Results for point defects in crystals that contain sodium: maximum shift of a host atom and defect formation energy

For 16 point defects in crystals that contain sodium, the maximum shift of a host atom and defect formation energy were calculated with PET-OMat-S using UPET, and the results are collected in the table below.

```json
[
  {"crystal": "NaSbO3", "crystal structure": "Fd-3m", "defect": "Sb interstitial, cell of 41 atoms", "max. shift of a host atom (Å)": 2.38, "defect formation energy (eV)": 2.682},
  {"crystal": "NaMnP", "crystal structure": "P4/nmm", "defect": "Li interstitial, cell of 25 atoms", "max. shift of a host atom (Å)": 1.61, "defect formation energy (eV)": 1.030},
  {"crystal": "NaTi2O4", "crystal structure": "spinel", "defect": "N interstitial, cell of 29 atoms", "max. shift of a host atom (Å)": 1.13, "defect formation energy (eV)": 2.536},
  {"crystal": "NaBi", "crystal structure": "P4/mmm", "defect": "Bi interstitial, cell of 33 atoms", "max. shift of a host atom (Å)": 1.11, "defect formation energy (eV)": 1.746},
  {"crystal": "Na6S2ClO8F", "crystal structure": "Fm-3m", "defect": "Na interstitial, cell of 37 atoms", "max. shift of a host atom (Å)": 0.62, "defect formation energy (eV)": 0.524},
  {"crystal": "Na2MgPb", "crystal structure": "P6_3/mmc", "defect": "Pb interstitial, cell of 33 atoms", "max. shift of a host atom (Å)": 0.52, "defect formation energy (eV)": 0.398},
  {"crystal": "NaPt3B", "crystal structure": "P6/mmm", "defect": "Na vacancy (14-fold site), cell of 29 atoms", "max. shift of a host atom (Å)": 0.46, "defect formation energy (eV)": 1.534},
  {"crystal": "Na2Zn2SbAs", "crystal structure": "P4mm", "defect": "Na interstitial, cell of 25 atoms", "max. shift of a host atom (Å)": 0.46, "defect formation energy (eV)": 0.914},
  {"crystal": "NaLi3H4", "crystal structure": "Pm-3m", "defect": "Li vacancy, cell of 31 atoms", "max. shift of a host atom (Å)": 0.37, "defect formation energy (eV)": 2.005},
  {"crystal": "NaAg2", "crystal structure": "cubic Laves", "defect": "Na vacancy, cell of 23 atoms", "max. shift of a host atom (Å)": 0.18, "defect formation energy (eV)": 0.604},
  {"crystal": "NaTiO2", "crystal structure": "R-3m", "defect": "Ti-on-Na antisite, cell of 28 atoms", "max. shift of a host atom (Å)": 0.15, "defect formation energy (eV)": 0.819},
  {"crystal": "Na3ICl2", "crystal structure": "P-3m1", "defect": "H interstitial, +2.4% biaxial strain in the (0001) plane, cell of 25 atoms", "max. shift of a host atom (Å)": 0.14, "defect formation energy (eV)": 2.190},
  {"crystal": "NaLiNb2O6", "crystal structure": "R3", "defect": "Li-on-Na antisite, cell of 40 atoms", "max. shift of a host atom (Å)": 0.14, "defect formation energy (eV)": -0.246},
  {"crystal": "NaZnAs", "crystal structure": "P4/nmm", "defect": "As-on-Zn antisite, +2.25% biaxial strain in the (001) plane, cell of 24 atoms", "max. shift of a host atom (Å)": 0.11, "defect formation energy (eV)": 1.757},
  {"crystal": "Na5BrCl4", "crystal structure": "R-3m", "defect": "Cl vacancy (site 1 of 2), cell of 29 atoms", "max. shift of a host atom (Å)": 0.08, "defect formation energy (eV)": 4.409},
  {"crystal": "NaAlGe", "crystal structure": "P4/nmm", "defect": "Ge-on-Al antisite, cell of 24 atoms", "max. shift of a host atom (Å)": 0.06, "defect formation energy (eV)": 0.537}
]
```

The Sb interstitial in NaSbO3 tops the table for maximum shift of a host atom with 2.38 Å, while the Ge-on-Al antisite in NaAlGe comes last with 0.06 Å. There is no obvious connection between the defect formation energy and the maximum shift of a host atom of these crystals. For the Bi interstitial in NaBi, the defect formation energy is 1.746 eV and the maximum shift of a host atom 1.11 Å. For the As-on-Zn antisite in NaZnAs, the figures are 1.757 eV and 0.11 Å, so a similar defect formation energy comes with a clearly different maximum shift of a host atom. The defects are neutral, and their energies are for atoms exchanged with the pure elements.